This section reports the work function and density of states near the Fermi level of 9 films that contain ruthenium. The values were computed at the PBE level using GPAW 26.7.0. Each crystal structure had first been relaxed using PBEsol.

```
crystal          crystal structure                     film  work function (eV)  DOS within 0.2 eV of the Fermi level (states/eV per atom)
TiRuGe(001)                 P4/nmm                   18.2 Å                 3.9                                                      0.436
Co2IrRuSi4(001)                  –   9 Å, Ir at the surface                 4.7                                                      0.575
HfRu(110)                CsCl type                    4.5 Å                 4.2                                                      0.639
RuO2(001)                   rutile                    4.6 Å                 4.4                                                      0.646
Ru2SiGe3(111)                    –  14 Å, Si at the surface                 4.8                                                      0.678
Ru2AsP(100)                 Pmn2_1                    6.4 Å                 4.8                                                      0.841
Fe2Ni3Ru(110)                    –  10 Å, Ru at the surface                 4.8                                                      1.138
CuRu(0001)                       –   8 Å, Ru at the surface                 5.6                                                      1.400
CoRu(111)                        –   8 Å, Ru at the surface                 5.2                                                      1.534
```

The work function ranges from 3.9 eV for TiRuGe(001) to 5.6 eV for CuRu(0001). The table shows a tendency for the density of states near the Fermi level to grow as the work function grows. The tendency does not hold for Co2IrRuSi4(001) and HfRu(110): Co2IrRuSi4(001) has the larger work function, 4.7 eV against 4.2 eV, but a lower density of states near the Fermi level, 0.575 states/eV per atom against 0.639 states/eV per atom.